### The Poisson's ratio and formation energy of crystals of space group C2/c

The table lists 13 crystals of space group C2/c. For each one it gives the Poisson's ratio and formation energy. All values were calculated with SevenNet-l3i5 in SevenNet.

```
crystal,Poisson's ratio,formation energy (eV/atom)
Co5B2,0.350,-0.2477
NiP2,0.329,-0.3917
PdP2,0.339,-0.4523
PtP2,0.323,-0.6442
Sr3Si2P4,0.273,-0.8939
GdNbSe4,0.356,-1.1140
GdNbS4,0.329,-1.3126
YTaS4,0.324,-1.3388
Ga2Ge2O7,0.276,-1.7167
MgZnGe2O6,0.236,-1.8490
Ca2In2O5,0.309,-2.0431
LuTiSi2O7,0.365,-2.9961
LuScTi2O7,0.350,-3.3415
```

At the top for Poisson's ratio stands LuTiSi2O7, with 0.365. At the bottom stands MgZnGe2O6, with 0.236. The formation energy and the Poisson's ratio vary here without a clear connection. Take the series NiP2 0.329, PdP2 0.339, PtP2 0.323. One element goes down its group, but the Poisson's ratio follows no steady direction.